Calculated values of net spin moment per atom, degree of spin polarisation near the Fermi level and density of states near the Fermi level are given below for 6 crystals of space group P2/m that contain sulfur. All calculations were performed with PBEsol in GPAW.

```
crystal    net moment per atom (μB)  degree of spin polarisation (%)  DOS within 0.2 eV of the Fermi level (states/eV per atom)
CrMoGe2S2                     0.157                               15                                                        0.6
NbVS4                         0.160                               13                                                        0.7
MnReS4                        0.141                               15                                                        0.4
CrMoSi2S2                     0.159                               19                                                        0.7
Li2TiNiS4                     0.049                               23                                                        0.5
MnCr3S4                       1.215                                9                                                        0.8
```

Crystals with a larger net spin moment per atom mostly have a lower degree of spin polarisation near the Fermi level. One exception is given by CrMoSi2S2 and MnReS4, with values of net spin moment per atom of 0.159 μB and 0.141 μB and values of degree of spin polarisation near the Fermi level of 19 % and 15 %. Here the crystal with the larger net spin moment per atom, CrMoSi2S2, has the higher degree of spin polarisation near the Fermi level. For NbVS4 and CrMoSi2S2, the values of net spin moment per atom lie close together (0.160 μB, 0.159 μB), whereas those of degree of spin polarisation near the Fermi level do not (13 %, 19 %).